Below are the defect formation energy, gap between filled and empty levels and maximum shift of a host atom of 12 point defects in crystals that contain sulfur. All values were calculated with r2SCAN+D4 using the unnamed plane-wave code.

```
crystal     crystal structure                                                                             defect  defect formation energy (eV)  gap between filled and empty levels (eV)  max. shift of a host atom (Å)
Na2SO4                   Fddd                                                  Na interstitial, cell of 43 atoms                          3.40                                      0.00                            0.5
KBiS2                    R-3m                                                       Bi vacancy, cell of 27 atoms                          4.93                                      0.00                            0.2
MgCdS2                   P3m1                                                       Cd vacancy, cell of 35 atoms                          4.81                                      0.00                            0.1
Zn3HgS4                    Pm  Zn vacancy (site 3 of 3), +2% biaxial strain in the (010) plane, cell of 31 atoms                          4.31                                      0.00                            0.2
CdSbS2Br                 C2/m                                                       Sb vacancy, cell of 29 atoms                          3.67                                      0.00                            0.8
Ga8Se5S3                 P3m1                                                  Cu interstitial, cell of 49 atoms                          2.20                                      0.00                            0.2
Al2S3                    R-3c                                                       Al vacancy, cell of 39 atoms                          3.46                                      0.00                            0.2
In4TeSe2S                P3m1                                  Se-on-Te antisite (site 2 of 2), cell of 48 atoms                         -0.62                                      0.59                            0.1
Cd5SeS4                   R3m                                                   S interstitial, cell of 31 atoms                          1.37                                      0.94                            1.4
Cd2SeS                  I-42d                                                  He interstitial, cell of 41 atoms                          0.44                                      1.34                            0.1
Zn3Cd2SeS4                R3m                                                  Se interstitial, cell of 41 atoms                          1.99                                      1.36                            1.2
Zn2Cd2SeS3               P3m1                                  Cd-on-Zn antisite (site 3 of 4), cell of 48 atoms                          0.16                                      1.37                            0.2
```

With 4.93 eV, the Bi vacancy in KBiS2 has the highest defect formation energy listed, while the Se-on-Te antisite in In4TeSe2S has the lowest at -0.62 eV. The table shows a tendency for a higher defect formation energy to go along with a smaller gap between filled and empty levels.

One exception is the Se interstitial in Zn3Cd2SeS4: its defect formation energy is higher than that of the Se-on-Te antisite in In4TeSe2S (1.99 eV against -0.62 eV), yet its gap between filled and empty levels is larger (1.36 eV against 0.59 eV). The 6 crystals that contain selenium have a mean defect formation energy of 0.92 eV, the others one of 4.10 eV. Neutral defects are assumed throughout, and the energies are for exchange of atoms with the pure elements.